Computed values of Fermi velocity and density, crystals of three elements

Here you find 10 crystals of three elements, each with its Fermi velocity and density. These numbers come from PBE calculations run in VASP.

| crystal | mean Fermi velocity (×10⁵ m/s) | density (g/cm³) |
|---|---|---|
| Ti2AlGa (Cmmm) | 3.2 | 5.006 |
| Nb2CoNi (Pmmm) | 3.6 | 8.889 |
| VCdN2 (R-3m) | 2.0 | 7.102 |
| YPdGe (half-Heusler) | 2.6 | 6.696 |
| Ga2BiP (R3m) | 4.5 | 5.867 |
| Zr2TiAl (Heusler) | 2.1 | 5.346 |
| MnFePt2 (Pmmm) | 3.5 | 14.341 |
| AlCu2Pt (C2/m) | 8.3 | 10.729 |
| NiAg2Ru (P4/mmm) | 2.8 | 10.344 |
| ZrVSi2 (Cmmm) | 3.9 | 5.324 |

The density is highest for MnFePt2 (14.341 g/cm³) and lowest for Ti2AlGa (5.006 g/cm³). If you sort the crystals by density, the Fermi velocity does not rise or fall in any clear pattern.

With PBE, calculated volumes usually come out slightly too large, so the densities are slightly too low.